# Calculated estimated Vickers hardness, formation energy, Debye temperature and Poisson's ratio for crystals of space group P31m

Listed here are 14 crystals of space group P31m with their estimated Vickers hardness, formation energy, Debye temperature and Poisson's ratio. These are calculated values, obtained with r2SCAN in the unnamed code, not measurements.

```
crystal,estimated Vickers hardness (GPa),formation energy (eV/atom),elastic Debye temperature (K),Poisson's ratio
Si6Ge5Sn,8.79,0.054,443.6,0.2072
Si2GeSn,7.65,0.092,392.9,0.2178
Si9GeSn2,8.53,0.108,471.4,0.2182
Si6GeSn5,6.66,0.124,350.9,0.2266
Ga6P5N,9.43,-0.467,470.5,0.2379
Al5GaN6,19.55,-1.469,880.6,0.2429
Ga6PN5,14.77,-0.514,588.7,0.2558
Al2Ga3InN6,16.27,-0.879,646.8,0.2625
Al3Ga2InN6,16.31,-1.012,678.8,0.2645
AlGa2In3As6,5.29,-0.413,291.9,0.2674
GaIn5As6,4.62,-0.389,259.2,0.2805
Al2GaIn3N6,11.91,-0.591,518.3,0.2943
AlGa2In3N6,11.60,-0.442,493.9,0.2962
GaIn5N6,9.58,-0.176,414.2,0.3126
```

Among these crystals the formation energy is highest for Si6GeSn5 and lowest for Al5GaN6, with values of 0.124 eV/atom and -1.469 eV/atom. Broadly, the estimated Vickers hardness moves against the formation energy: a higher formation energy mostly goes with a lower estimated Vickers hardness. Compare Si9GeSn2 with GaIn5As6: the formation energy of Si9GeSn2 is higher (0.108 eV/atom against -0.389 eV/atom), while its estimated Vickers hardness is higher (8.53 GPa against 4.62 GPa). This runs against the tendency.